Using GPAW with PBE, we calculated the density of states near the Fermi level and formation energy of 7 crystals of space group Amm2 that contain sulfur, and the results are collected in the table. The mean atomic mass needs no calculation beyond the formula itself.

| crystal | DOS within 0.2 eV of the Fermi level (states/eV per atom) | mean atomic mass (u) | formation energy (eV/atom) |
|---|---|---|---|
| Cd3NiS4 | 0.372 | 65.5 | −0.47 |
| Ca2Zr2Se5S | 0.122 | 69.0 | −1.38 |
| ZrGeS3O | 0.245 | 46.0 | −1.02 |
| Hf3P2Se2S | 0.161 | 98.4 | −0.98 |
| TaNbS5 | 0.583 | 62.0 | −0.63 |
| ZrHfS3O | 0.042 | 63.6 | −1.90 |
| Cu3CS | 0.533 | 46.9 | 0.54 |

Formation energy and density of states near the Fermi level tend to rise together here: where the formation energy is higher, the density of states near the Fermi level is usually higher too. For Cd3NiS4 (formation energy −0.47 eV/atom, density of states near the Fermi level 0.372 states/eV per atom) and TaNbS5 (formation energy −0.63 eV/atom, density of states near the Fermi level 0.583 states/eV per atom), the tendency fails: the higher formation energy belongs to Cd3NiS4, yet its density of states near the Fermi level is lower. At 0.583 states/eV per atom, the density of states near the Fermi level of TaNbS5 is the highest listed. ZrHfS3O sits at the other end with 0.042 states/eV per atom.